The table below lists the mean nearest-neighbour distance, density and band gap of 11 crystals that contain oxygen, as calculated with PBEsol in SIESTA. Of the quantities listed, only the mean atomic mass is independent of the calculations, since it is fixed by the formula.

```
crystal,structure,mean nearest-neighbour distance (Å),density (g/cm³),band gap (eV),mean atomic mass (u)
Ba2LaTaO6,C2/m,2.1724,7.2,3.55,69.1
Sr2HfPbO6,Fm-3m,2.2280,7.5,2.27,65.7
NaLaHf2O6,P4/mmm,2.1909,7.6,3.48,61.5
HfSn3O8,P2/m,2.0844,7.3,1.09,55.2
LaV2BiO6,R32,2.0621,7.7,0.00,54.6
Sr2ZrHfO6,Fm-3m,2.2231,6.4,3.40,54.1
LaCoO3,R-3c,2.0151,7.5,0.00,49.2
SrNbO3,Imma,2.1379,5.9,0.00,45.7
Sr2VInO6,P4/mmm,2.0970,5.7,0.00,43.7
Na2Sb2S3O3,R3,2.2821,3.9,0.00,43.4
CaTiSO2,P4/mmm,2.1898,3.5,0.78,30.4
```

LaV2BiO6 and Sr2ZrHfO6 have nearly the same mean atomic mass, 54.6 u and 54.1 u, yet clearly different values of band gap, 0.00 eV and 3.40 eV. A higher mean atomic mass is, for the most part, accompanied by a larger band gap. LaV2BiO6 departs from this trend. Its mean atomic mass is higher than that of CaTiSO2 (54.6 u against 30.4 u), yet its band gap is smaller (0.00 eV against 0.78 eV). Of the crystals in the table, 4 contain hafnium. Their mean band gap is 2.56 eV, while that of the remaining crystals is 0.62 eV.